The table below gives maximum gap near the Fermi level, distance to the site's neighbours, maximum atomic spin moment and change in volume per atom for 9 point defects in crystals that contain lead. All values were obtained from PBE calculations carried out in GPAW 26.7.0.

```
crystal     crystal structure                                         defect  max. gap near the Fermi level (eV)  mean distance to neighbours (Å)  max. spin moment of an atom (μB)  change in volume (%)
Li4PbSe2I2             P4/mmm                                          25% S                                0.74                             2.61                               0.1                  -7.9
PbF2                 fluorite                     Na-doped, cell of 24 atoms                                4.41                             2.64                               0.0                  -3.4
Rb2PbO3                Cmc2_1                     Al-doped, cell of 36 atoms                                0.70                             1.90                               0.4                  -2.5
Cs2PbCl6                Fm-3m                     Ga-doped, cell of 36 atoms                                2.27                             2.39                               0.1                  -1.6
CsPb2Br5               I4/mcm                     Ba-doped, cell of 32 atoms                                2.97                             3.59                               0.1                  -1.4
PbTiO3                   P4mm                                         25% Sb                                2.05                             2.11                               0.2                  -0.5
SiPbB2O6                  R-3                     Sb-doped, cell of 40 atoms                                2.86                             2.58                               0.4                   0.0
NbCoPb                   Imm2  25% Fe, +3% biaxial strain in the (110) plane                                0.21                             2.65                               1.3                   0.5
PbClF                P6_3/mmc                                        12.5% O                                2.74                             2.44                               0.5                   1.0
```

The values of the maximum atomic spin moment span a range between Na-doped PbF2, at 0.0 μB, and NbCoPb with 25% Fe, at 1.3 μB. Crystals with a larger change in volume per atom tend to have a larger maximum atomic spin moment as well, although the trend is not strict. Compared with Al-doped Rb2PbO3, Ba-doped CsPb2Br5 has a larger change in volume per atom (-1.4 % versus -2.5 %) but a maximum atomic spin moment that is smaller (0.1 μB versus 0.4 μB), contrary to the general tendency.